Fermi velocity and density of states near the Fermi level across crystals of space group P3m1

The Fermi velocity and density of states near the Fermi level below are computed values. We got them with PBE in Quantum ESPRESSO, for 14 crystals of space group P3m1. One column doesn't come from the calculations: the mean atomic mass. You get that from the formula.

```
crystal  mean atomic mass (u)  mean Fermi velocity (×10⁵ m/s)  DOS within 0.2 eV of the Fermi level (states/eV per atom)
TiMoC                      52                           2.001                                                      0.621
VInSnC                     74                           2.813                                                      0.680
NiPt2Rh                   138                           2.920                                                      1.660
CoNiCu                     60                           2.966                                                      1.101
NiSnN2                     51                           2.996                                                      0.609
GaInSbP                    84                           3.409                                                      0.167
HfTiCN                     63                           4.060                                                      0.393
Ga2SbN                     69                           5.040                                                      0.346
TaNbSi                    101                           5.063                                                      0.491
ZrTaCN                     75                           5.345                                                      0.217
Hg2AsBr                   139                           6.251                                                      0.305
GaBSbAs                    69                           7.780                                                      0.444
AlCuAg2                    77                           8.708                                                      0.289
InAg                      111                          10.192                                                      0.340
```

For the Fermi velocity, the two ends are InAg at 10.192 ×10⁵ m/s and TiMoC at 2.001 ×10⁵ m/s. The density of states near the Fermi level and the Fermi velocity mostly pull in opposite directions. The crystals with the higher density of states near the Fermi level tend to have the lower Fermi velocity. Here's an exception. The density of states near the Fermi level of GaBSbAs, 0.444 states/eV per atom, is higher than the 0.167 states/eV per atom of GaInSbP. Even so, the Fermi velocity of GaBSbAs is higher: 7.780 ×10⁵ m/s, where GaInSbP has 3.409 ×10⁵ m/s. Split the table. The 3 crystals that contain nickel have a mean Fermi velocity of 2.961 ×10⁵ m/s. The others have 5.515 ×10⁵ m/s. Ga2SbN and InAg have nearly equal densities of states near the Fermi level, 0.346 states/eV per atom and 0.340 states/eV per atom. Their Fermi velocities differ clearly, 5.040 ×10⁵ m/s and 10.192 ×10⁵ m/s.